Values of c-axis product of resistivity and mean free path, density and c-axis Drude plasma energy for crystals of space group I4/mmm

Below are 7 crystals of space group I4/mmm with their c-axis product of resistivity and mean free path, density and c-axis Drude plasma energy. The values come from calculations with r2SCAN, run in the unnamed plane-wave code.

| crystal | c-axis product of resistivity and mean free path (×10⁻¹⁶ Ω m²) | density (g/cm³) | c-axis Drude plasma energy (eV) |
|---|---|---|---|
| ZrCu2Si2 | 27.665 | 6.40 | 2.9 |
| BaNi2P2 | 24.774 | 5.73 | 3.2 |
| LiTi2 | 13.978 | 3.08 | 3.8 |
| TiGa2 | 14.668 | 6.49 | 4.2 |
| Ta2V | 6.714 | 13.84 | 6.1 |
| VW2 | 8.744 | 15.52 | 6.8 |
| InCuAg2 | 9.035 | 9.69 | 8.6 |

A higher density goes with a higher c-axis Drude plasma energy in most cases here. ZrCu2Si2 and LiTi2 go against this. The density of ZrCu2Si2 is higher, 6.40 g/cm³ against 3.08 g/cm³. Yet its c-axis Drude plasma energy is lower, 2.9 eV against 3.8 eV. At 15.52 g/cm³, the density of VW2 is the highest here. The density of LiTi2, 3.08 g/cm³, is the lowest.